**Results on formation energy and density of states near the Fermi level for crystals of space group Fm-3m**

The table below lists the formation energy and density of states near the Fermi level of 9 crystals of space group Fm-3m, as calculated with PBEsol in ABINIT 10.8.3.

| crystal | formation energy (eV/atom) | DOS within 0.2 eV of the Fermi level (states/eV per atom) |
|---|---|---|
| In3Au | 0.006 | 0.4 |
| InAg7 | -0.037 | 0.2 |
| LiAg7 | -0.067 | 0.3 |
| AlPd7 | -0.327 | 1.3 |
| Li3WBr6 | -0.827 | 0.9 |
| Li3WCl6 | -1.073 | 0.9 |
| Na2PbClF6 | -1.688 | 0.8 |
| Cs2PbClF6 | -1.989 | 0.9 |
| Li3WF6 | -2.144 | 1.6 |

A higher formation energy is, for the most part, accompanied by a lower density of states near the Fermi level. The comparison of AlPd7 with Na2PbClF6 runs against this tendency. Although the formation energy of AlPd7 is higher, at -0.327 eV/atom compared with -1.688 eV/atom, its density of states near the Fermi level of 1.3 states/eV per atom is higher than the 0.8 states/eV per atom of Na2PbClF6. At the upper end of the range, Li3WF6 reaches a density of states near the Fermi level of 1.6 states/eV per atom. At the lower end stands InAg7, with 0.2 states/eV per atom.